**Calculated density, volume per atom and minimum direct gap of crystals that contain bismuth**

Below, the density, volume per atom and minimum direct gap are listed for 9 crystals that contain bismuth. These values were obtained from calculations with rSCAN in VASP 6.6.1. No calculation was needed for the mean atomic mass, since it follows from the formula.

```
crystal             density (g/cm³)  volume per atom (Å³)  minimum direct gap (eV)  mean atomic mass (u)
BaCaMg4Bi4 (P2/m)              5.70                  32.3                      0.8                   111
NaLi2LaBi2 (P-3m1)             6.28                  26.2                      1.1                    99
RbBiS2 (R-3m)                  5.17                  28.8                      2.1                    90
SnPbBi2O6 (R-3)                8.56                  16.3                      2.1                    84
TaBiO4 (Cmcm)                  8.94                  14.1                      3.2                    76
Ta3BiN4O4 (Cm)                 8.50                  14.2                      1.6                    73
GaInBi2O6 (P-6m2)              8.10                  14.3                      2.3                    70
BiSbO4 (Cmcm)                  8.06                  13.6                      3.0                    66
AlBiO3 (R3m)                   7.38                  12.8                      1.3                    57
```

The mean atomic mass and the volume per atom broadly rise together: the crystals with a higher mean atomic mass mostly have a larger volume per atom. This does not hold for TaBiO4 and GaInBi2O6. The mean atomic mass of TaBiO4 is higher (76 u against 70 u), but its volume per atom is smaller, at 14.1 Å³ against 14.3 Å³.